Table of surface energy and mean nearest-neighbour distance for films with (11-20) faces that contain copper

For 11 films with (11-20) faces that contain copper, the surface energy and mean nearest-neighbour distance were calculated with EAM in LAMMPS 22 Jul 2025 and collected in the table below.

<table>
<tr><th>crystal</th><th>crystal structure</th><th>film</th><th>surface energy (J/m²)</th><th>mean nearest-neighbour distance (Å)</th></tr>
<tr><td>CoNiCu(11-20)</td><td>P3m1</td><td>6.2 Å</td><td>2.00</td><td>2.4713</td></tr>
<tr><td>AlCoCu(11-20)</td><td>P3m1</td><td>5.3 Å</td><td>1.63</td><td>2.5021</td></tr>
<tr><td>Cu2Au(11-20)</td><td>CdI2 type</td><td>5.4 Å</td><td>1.61</td><td>2.5154</td></tr>
<tr><td>AlCu(11-20)</td><td>WC type</td><td>5.6 Å</td><td>1.45</td><td>2.5838</td></tr>
<tr><td>CoCuAg(11-20)</td><td>P3m1</td><td>5.3 Å</td><td>1.42</td><td>2.4979</td></tr>
<tr><td>Cu2Ag(11-20)</td><td>P-3m1</td><td>6.7 Å</td><td>1.35</td><td>2.5415</td></tr>
<tr><td>CuAg(11-20)</td><td>R-3m</td><td>9.6 Å</td><td>1.27</td><td>2.6346</td></tr>
<tr><td>AlCuAg2(11-20)</td><td>P3m1</td><td>4.2 Å</td><td>1.27</td><td>2.6572</td></tr>
<tr><td>AlCu2Ag2(11-20)</td><td>R3m</td><td>8.4 Å</td><td>1.24</td><td>2.6100</td></tr>
<tr><td>Al7Cu(11-20)</td><td>R-3m</td><td>4.3 Å</td><td>1.20</td><td>2.7130</td></tr>
<tr><td>Al3Cu(11-20)</td><td>R-3m</td><td>7.1 Å</td><td>1.18</td><td>2.5891</td></tr>
</table>

The surface energy ranged from 1.18 J/m² for Al3Cu(11-20) to 2.00 J/m² for CoNiCu(11-20). The crystals with the larger mean nearest-neighbour distance generally had the lower surface energy. Compared with Al3Cu(11-20), AlCuAg2(11-20) had a larger mean nearest-neighbour distance, 2.6572 Å against 2.5891 Å, but a higher surface energy, 1.27 J/m² against 1.18 J/m², contrary to the tendency. Taken separately, the 3 crystals that contain cobalt averaged 1.68 J/m² in surface energy, while the others averaged 1.32 J/m².